# Silicon vacancies in crystals that contain oxygen: maximum atomic spin moment and gap between filled and empty levels

Listed are 7 silicon vacancies in crystals that contain oxygen together with their maximum atomic spin moment and gap between filled and empty levels. The numbers come from calculations with HSE06@PBE, run in GPAW. Be aware that the structures were not relaxed with the same method. The relaxation was done earlier with PBEsol.

\begin{tabular}{lrrrr}
\hline
crystal & crystal structure & defect & max. spin moment of an atom (μB) & gap between filled and empty levels (eV) \\
\hline
In2Si2O7 & C2/m & Si vacancy, cell of 32 atoms & 0.626 & 1.21 \\
Si2GeO6 & C2 & Si vacancy, cell of 35 atoms & 0.607 & 1.98 \\
SiGeO4 & C222\_1 & Si vacancy, cell of 23 atoms & 0.594 & 2.76 \\
Si3GeO8 & C2 & Si vacancy (site 2 of 2), cell of 23 atoms & 0.588 & 2.44 \\
Al2SiO5 & P-1 & Si vacancy (site 1 of 2), cell of 31 atoms & 0.524 & 1.69 \\
Zn2SiO4 & I-42d & Si vacancy, cell of 27 atoms & 0.469 & 1.74 \\
SiO2 & C2 & Si vacancy (site 1 of 3), cell of 23 atoms & 0.448 & 1.58 \\
\hline
\end{tabular}

There is no clear trend linking the gap between filled and empty levels to the maximum atomic spin moment in this set.